### Films that contain oxygen: surface energy, ionisation energy and band gap

The table lists the surface energy, ionisation energy and band gap of 15 films that contain oxygen, calculated with PBEsol in VASP.

```
crystal	crystal structure	film	surface energy (J/m²)	ionisation energy (eV)	band gap (eV)
Ag2O(111)	Pn-3m	8.1 Å	0.60	5.1	0.565
BaO(110)	rock salt	7.8 Å	0.69	2.8	1.729
Ag2SO4(010)	Fddd	11.3 Å	0.24	6.1	1.218
AlGaO3(11-20)	R-3	4.9 Å	1.74	6.8	2.124
MgBeO2(11-20)	P3m1	4.5 Å	0.94	5.5	3.324
Mg2ZnO3(001)	Immm	9.0 Å	2.19	4.4	1.338
HfWN2O2(010)	Pc	10.1 Å	0.66	7.2	2.095
MgZn2CdO4(11-20)	P3m1	5.0 Å	1.01	5.7	1.442
Cu2O(111)	Pn-3m	12.2 Å	0.93	4.8	0.488
MgZn2O3(001)	Immm	18.0 Å	1.73	5.8	0.948
MgTaNbO6(100)	P-42_1m	7.1 Å	1.11	7.9	2.766
Bi2SO2(100)	I4/mmm	3.8 Å	0.41	5.0	1.645
TaNbO5(100)	Pmn2_1	3.8 Å	0.60	6.8	2.790
NaNbO3(10-11)	R-3	4.4 Å	0.65	6.5	3.882
MgZnO2(100)	Pmn2_1	4.9 Å	1.28	5.7	2.233
```

No clear relation between the band gap and the surface energy is seen in this table. Averaged over the 4 crystals that contain zinc, the surface energy is 1.55 J/m². Averaged over the others, it is 0.78 J/m².